### Formation energy and band gap computed for crystals of space group Ama2

The formation energy and band gap given below for 8 crystals of space group Ama2 come from calculations with PBE in VASP 6.6.1.

| crystal | formation energy (eV/atom) | band gap (eV) |
|---|---|---|
| Cr2MoSi | -0.28 | 0.0 |
| SrCu2PbSe4 | -0.64 | 0.0 |
| TaMnZn | -0.03 | 0.0 |
| CsCuAuBr3 | -0.77 | 1.0 |
| CsCuAuI3 | -0.65 | 1.1 |
| CsCuAuCl3 | -0.87 | 1.1 |
| KLi2AuO2 | -1.11 | 1.6 |
| Sr2SnS4 | -1.40 | 2.5 |

Going down the group in the series CsCuAuCl3 1.1 eV, CsCuAuBr3 1.0 eV, CsCuAuI3 1.1 eV, the band gap does not change in one direction throughout. On the whole, crystals with a higher formation energy tend to have a smaller band gap, although the trend is not without exceptions. CsCuAuI3 and CsCuAuBr3 run against this tendency. Although the formation energy of CsCuAuI3 is higher, -0.65 eV/atom as against -0.77 eV/atom, its band gap (1.1 eV) is larger than that of CsCuAuBr3 (1.0 eV). SrCu2PbSe4 and CsCuAuI3 differ little in formation energy, at -0.64 eV/atom and -0.65 eV/atom, but clearly in band gap, at 0.0 eV and 1.1 eV.